## Calculated values of surface energy and mean nearest-neighbour distance across films with (101) faces

Using PET-OMat-S as implemented in UPET 0.3.1, we computed the surface energy and mean nearest-neighbour distance of 7 films with (101) faces. The table below summarizes these values.

```
crystal          crystal structure    film  surface energy (J/m²)  mean nearest-neighbour distance (Å)
Cs2SnI4Br2(101)             I4/mmm   6.8 Å                    0.0                                3.018
WSi2(101)                   I4/mmm  14.8 Å                    2.1                                2.586
In(101)                     I4/mmm  11.1 Å                    0.2                                3.222
Ta2Ni(101)                  I4/mcm   3.8 Å                    2.7                                2.525
Ni2B(101)                   I4/mcm   6.4 Å                    2.3                                2.025
Hf4NiP(101)                 P4/mcc   8.0 Å                    1.7                                2.623
Ga2NiSe4(101)                I-42m   4.9 Å                    0.4                                2.348
```

There is a broad tendency for the surface energy to be lower in crystals whose mean nearest-neighbour distance is larger. The trend does not hold for WSi2(101) and Ga2NiSe4(101). Although the mean nearest-neighbour distance of WSi2(101), 2.586 Å, is larger than that of Ga2NiSe4(101), 2.348 Å, its surface energy is higher, at 2.1 J/m² against 0.4 J/m².